The table lists the band gap, density and mean nearest-neighbour distance of 11 crystals that contain zinc, all calculated with MS2 in GPAW 26.7.0.

| crystal | structure | band gap (eV) | density (g/cm³) | mean nearest-neighbour distance (Å) |
|---|---|---|---|---|
| YZn | CsCl type | 0.000 | 5.7 | 3.07 |
| Y2ZnCu | Heusler | 0.000 | 5.9 | 3.03 |
| ZnAu | CsCl type | 0.000 | 14.3 | 2.71 |
| ZnCdHgSe3 | P3m1 | 0.274 | 6.4 | 2.55 |
| Zn3Te2Se | P3m1 | 0.954 | 5.6 | 2.53 |
| ZnS | rock salt | 0.000 | 5.0 | 2.52 |
| ZnNiCu2 | P4/mmm | 0.000 | 9.2 | 2.50 |
| Zn2TeSe | R3m | 0.892 | 5.6 | 2.49 |
| ZnIn2S4 | spinel | 1.801 | 4.7 | 2.44 |
| ZnS | wurtzite | 2.573 | 4.1 | 2.33 |
| ZnO | rock salt | 0.903 | 6.9 | 2.14 |

Split the table: the 3 crystals that contain sulfur average 1.458 eV in band gap, the remaining ones 0.378 eV. On the whole, the crystals with a larger band gap are the ones with a smaller mean nearest-neighbour distance. Compare ZnCdHgSe3 and ZnNiCu2. The band gap of ZnCdHgSe3 is larger (0.274 eV against 0.000 eV), but its mean nearest-neighbour distance is larger (2.55 Å against 2.50 Å). The same thing happens with Zn3Te2Se and Zn2TeSe. Zn3Te2Se has the larger band gap of the two, 0.954 eV compared with 0.892 eV, and still its mean nearest-neighbour distance of 2.53 Å is larger than that of Zn2TeSe, which is 2.49 Å.